# Calculated transverse speed of sound and band gap of crystals that contain silver

The transverse speed of sound and band gap of 11 crystals that contain silver appear in the table that follows. They come from calculations with PBE+D3, carried out in CP2K 2026.2.

| crystal | structure | transverse speed of sound (km/s) | band gap (eV) |
|---|---|---|---|
| Ag2S | Pn-3m | 0.4 | 1.5 |
| Ag2PbAsI | P3m1 | 1.0 | 0.5 |
| In2Ag4SnSb | Pmm2 | 1.1 | 0.0 |
| AgBr | rock salt | 1.2 | 0.6 |
| AgCl | rock salt | 1.2 | 0.8 |
| AgI | rock salt | 1.3 | 0.6 |
| Cs2AgSbBr6 | Fm-3m | 1.6 | 0.9 |
| GaAgTe2 | I-42d | 1.7 | 0.3 |
| GaAgSe2 | I-42d | 1.7 | 0.3 |
| LiAgS | half-Heusler | 1.9 | 0.6 |
| LiAgH2 | R-3m | 1.9 | 0.8 |

Setting the band gap against the transverse speed of sound, we find no consistent pattern in these crystals.